Below are 11 crystals that contain selenium. For each, refractive index at 589 nm, effective hole mass, density and effective electron mass were calculated with PBEsol, using VASP 6.6.1.

| crystal | structure | refractive index at 589 nm | hole mass (mₑ) | density (g/cm³) | electron mass (mₑ) |
|---|---|---|---|---|---|
| CdCu2SiSe4 | I-42m | 3.344 | 0.2 | 5.504 | 0.05 |
| Cu2SiSe3 | Cc | 3.540 | 0.2 | 5.338 | 0.06 |
| MgAg2GeSe4 | I-4 | 2.482 | 0.2 | 5.173 | 0.07 |
| AlGaCu2Se4 | I-4 | 3.329 | 0.2 | 5.227 | 0.07 |
| AlGaAg2Se4 | I-4 | 3.517 | 0.2 | 5.393 | 0.09 |
| MgCuAgSiSe4 | I-4 | 3.268 | 0.3 | 4.864 | 0.11 |
| Mg3ZnSe4 | P-43m | 2.711 | 0.4 | 3.742 | 0.16 |
| Mg5HgSe2S4 | P3m1 | 2.452 | 0.4 | 3.483 | 0.20 |
| Mg4SeO3 | Pm-3m | 2.182 | 0.6 | 3.710 | 0.26 |
| Y2Se3 | P-3m1 | 3.737 | 0.3 | 5.337 | 0.38 |
| Zr2Zn2CuAg3Se8 | C2 | 4.157 | 0.9 | 5.709 | 0.68 |

Sorted by density, the crystals show a mostly rising refractive index at 589 nm. A crystal with a higher density usually has a higher refractive index at 589 nm. CdCu2SiSe4 and Y2Se3 break the trend. The density is higher for CdCu2SiSe4 (5.504 g/cm³) than for Y2Se3 (5.337 g/cm³). The refractive index at 589 nm is lower for CdCu2SiSe4 (3.344) than for Y2Se3 (3.737).

The mean refractive index at 589 nm is 2.619 for the 5 crystals that contain magnesium. It is 3.604 for the rest. The refractive index at 589 nm is highest for Zr2Zn2CuAg3Se8 (4.157) and lowest for Mg4SeO3 (2.182).